Below are change in volume per atom, density of states near the Fermi level and maximum atomic spin moment of 13 iron-doped crystals. The values come from PBEsol calculations run in the unnamed code.

```
crystal      crystal structure                      defect  change in volume (%)  DOS within 0.4 eV of the Fermi level (states/eV per atom)  max. spin moment of an atom (μB)
In2Ni3Se2                 R-3m  Fe-doped, cell of 28 atoms                 0.255                                                      0.534                              1.70
Mn2CoNi9                P4/mmm  Fe-doped, cell of 48 atoms                -0.106                                                      1.119                              3.24
MnTe                 NiAs type  Fe-doped, cell of 36 atoms                -1.194                                                      0.546                              3.74
TiAlCo2                Heusler  Fe-doped, cell of 32 atoms                -0.179                                                      0.581                              0.56
ThWB4                     Cmmm  Fe-doped, cell of 24 atoms                -1.456                                                      0.355                              1.78
AlPt                     P2_13  Fe-doped, cell of 32 atoms                -0.666                                                      0.317                              1.76
Sc5Co4Ni                P4/mmm  Fe-doped, cell of 40 atoms                -0.167                                                      0.587                              0.47
Rh3Si2                   P-3m1  Fe-doped, cell of 30 atoms                -0.743                                                      0.283                              1.21
Ba4LaRu3O12               C2/m  Fe-doped, cell of 40 atoms                -0.557                                                      0.400                              1.62
MnNi                 CsCl type  Fe-doped, cell of 32 atoms                -0.487                                                      0.871                              3.42
Si2Ge3Sn                  P3m1  Fe-doped, cell of 24 atoms                -4.022                                                      0.256                              1.81
MoP                    WC type  Fe-doped, cell of 36 atoms                -0.797                                                      0.406                              1.38
ThReB4                    Cmmm  Fe-doped, cell of 24 atoms                -1.517                                                      0.344                              0.00
```

A larger change in volume per atom generally goes with a higher density of states near the Fermi level, though not in every case. An exception: Fe-doped In2Ni3Se2 has a larger change in volume per atom than Fe-doped MnNi (0.255 %, -0.487 %), while its density of states near the Fermi level of 0.534 states/eV per atom is lower than the 0.871 states/eV per atom of Fe-doped MnNi. Comparing Fe-doped AlPt with Fe-doped MnTe gives a further exception. With -0.666 %, the change in volume per atom of Fe-doped AlPt is larger than the -1.194 % of Fe-doped MnTe, but the density of states near the Fermi level of Fe-doped AlPt is lower: 0.317 states/eV per atom versus 0.546 states/eV per atom. For the 3 crystals that contain manganese, the mean density of states near the Fermi level comes to 0.845 states/eV per atom. The other crystals give 0.406 states/eV per atom. At the top of the density of states near the Fermi level range is Fe-doped Mn2CoNi9 with 1.119 states/eV per atom. At the bottom is Fe-doped Si2Ge3Sn with 0.256 states/eV per atom.